The table lists the maximum atomic spin moment and formation energy of 16 crystals that contain rubidium, which we calculate with PBE+U in VASP 6.6.1. The formula alone fixes the mean atomic mass, so the calculations do not affect it.

| crystal | structure | mean atomic mass (u) | max. spin moment of an atom (μB) | formation energy (eV/atom) |
|---|---|---|---|---|
| Rb2BaV4O12 | P4/mmm | 37.1 | 0.0 | -2.56 |
| Rb2V2CuO7 | Cc | 37.4 | 0.6 | -2.14 |
| Rb2Ni3CuF12 | R-3m | 35.5 | 1.7 | -2.33 |
| Rb3NaNi2F8 | P-3m1 | 39.2 | 1.8 | -2.63 |
| RbZn3NiF9 | P-6c2 | 36.5 | 1.8 | -2.58 |
| RbCoCuF5 | Imma | 37.9 | 2.8 | -2.37 |
| Rb2LiCr3F12 | R-3m | 31.2 | 2.9 | -3.11 |
| RbBaCrO3 | Cmce | 53.8 | 3.0 | -2.25 |
| Rb2Fe2O3 | Pnma | 47.2 | 3.6 | -1.54 |
| Rb2ZnFe2O4 | C2/c | 45.8 | 3.7 | -1.52 |
| RbAlFeF6 | Imma | 31.4 | 3.8 | -3.33 |
| RbMn2F7 | Cmmm | 32.8 | 3.9 | -2.82 |
| Rb2KFeO3 | C2/m | 44.8 | 4.1 | -1.61 |
| RbKMnO2 | C2/c | 42.3 | 4.5 | -1.60 |
| Rb2V2MnO7 | P-42_1m | 36.6 | 4.6 | -2.39 |
| Rb4Mn3CuF12 | Amm2 | 39.9 | 4.7 | -2.86 |

Where the formation energy is higher, the mean atomic mass is usually higher too. Rb2Ni3CuF12 and Rb4Mn3CuF12 run against this tendency: Rb2Ni3CuF12 has the higher formation energy of the two (-2.33 eV/atom against -2.86 eV/atom), yet its mean atomic mass, 35.5 u, is lower than that of Rb4Mn3CuF12, 39.9 u. The formation energy reaches its maximum for Rb2ZnFe2O4 (-1.52 eV/atom) and its minimum for RbAlFeF6 (-3.33 eV/atom). Splitting the table, we find a mean formation energy of -1.95 eV/atom for the 8 crystals that contain oxygen and of -2.75 eV/atom for all others. Such calculations cannot settle whether each crystal here can be made, and a few of them exist only on paper.